### Results for crystals that contain titanium: density, maximum zone-centre phonon frequency without LO shift and longitudinal speed of sound

The table lists density, maximum zone-centre phonon frequency without LO shift and longitudinal speed of sound for 13 crystals that contain titanium. I calculated every value with MACE-MPA-0, running MACE.

```
crystal	density (g/cm³)	max. phonon at Γ, no LO shift (cm⁻¹)	longitudinal speed of sound (km/s)
TiTaNb2Ru4 (Amm2)	10.781	236.3	5.44
TiAlCoIr (Pmmm)	9.992	344.8	5.57
HfTiGe2 (Pmma)	8.786	224.9	4.37
TiCoPt2Si4 (Pm)	8.740	392.0	5.31
TiNi3 (Cu3Au type)	7.907	267.1	6.46
Ti3CoPd2Ge3 (Amm2)	7.745	263.9	5.56
HfTi2C3 (I4/mmm)	7.718	663.0	8.05
Zr3Ti2N5 (C2/m)	6.473	550.4	8.01
Sr2TiPbO6 (P4/mmm)	6.244	720.6	6.09
Ba2ZrTiO6 (P4/mmm)	5.944	709.1	6.83
ZrTi4N5 (Immm)	5.760	590.6	8.66
Ti7NbC4 (R3m)	4.902	666.8	6.73
Sc2Ti2O7 (Fd-3m)	4.122	795.3	8.83
```

Broadly speaking, a crystal with a higher density has a lower longitudinal speed of sound, but the pattern is not strict. Against this, HfTi2C3 has a higher density than Ti7NbC4 (7.718 g/cm³ against 4.902 g/cm³), while its longitudinal speed of sound is higher: 8.05 km/s against 6.73 km/s. Another case is TiTaNb2Ru4, which has a higher density than HfTiGe2 (10.781 g/cm³ vs. 8.786 g/cm³) and still ends up with a higher longitudinal speed of sound: 5.44 km/s, compared with 4.37 km/s for HfTiGe2. With 7.745 g/cm³ for Ti3CoPd2Ge3 and 7.718 g/cm³ for HfTi2C3, the density is close, but the longitudinal speed of sound comes out at 5.56 km/s and 8.05 km/s respectively.